This table holds calculated values of the gap between filled and empty levels and maximum atomic spin moment for 18 point defects in crystals that contain oxygen, obtained with r2SCAN+D3(BJ) in the unnamed code. We use crystal structures that were relaxed beforehand with r2SCAN.

\begin{tabular}{lrrrr}
\hline
crystal & crystal structure & defect & gap between filled and empty levels (eV) & max. spin moment of an atom (μB) \\
\hline
KBe2BO3F2 & R32 & N-doped, cell of 36 atoms & 2.4 & 0.42 \\
Y2O3 & R-3c & H interstitial, cell of 31 atoms & 2.0 & 0.41 \\
CaSeO4 & I4\_1/a & H-doped, cell of 24 atoms & 1.6 & 0.43 \\
La2Si2O7 & P2\_1/m & N-doped, cell of 44 atoms & 1.4 & 0.53 \\
ZrHfSi2O8 & Cm & 12.5\% V & 1.2 & 0.71 \\
ZrHf2TiO8 & I-4 & Nb-doped, cell of 24 atoms & 1.0 & 0.53 \\
MgCdSn2O6 & R3 & V-doped, cell of 40 atoms & 0.8 & 0.79 \\
VS2O8 & R3 & N-doped, cell of 33 atoms & 0.7 & 0.83 \\
Ge2SnO6 & C2/c & Bi-doped, cell of 36 atoms & 0.3 & 0.18 \\
CsBe2BO3F2 & R32 & Cl-doped, cell of 36 atoms & 0.2 & 0.14 \\
Al3GaO6 & Cm & Cd-doped, cell of 40 atoms & 0.1 & 0.38 \\
LaNbO4 & I4\_1/a & 25\% Hf & 0.0 & 0.14 \\
SrHfO3 & Pnma & Hf vacancy, cell of 39 atoms & 0.0 & 0.68 \\
GaCuW2O8 & P2 & 3.12\% N & 0.0 & 0.31 \\
Ba2LaRuO6 & P-1 & Cl-doped, cell of 40 atoms & 0.0 & 1.68 \\
LuVO4 & I4\_1/amd & V vacancy, cell of 35 atoms & 0.0 & 1.09 \\
CO2 & P3\_121 & B-doped, cell of 54 atoms & 0.0 & 0.09 \\
Y2Sc4O9 & R3 & Y vacancy (7-fold site), cell of 59 atoms & 0.0 & 0.65 \\
\hline
\end{tabular}

Comparing the gap between filled and empty levels with the maximum atomic spin moment, we see no consistent pattern in this table. The maximum atomic spin moment ranges from 0.09 μB for B-doped CO2 to 1.68 μB for Cl-doped Ba2LaRuO6.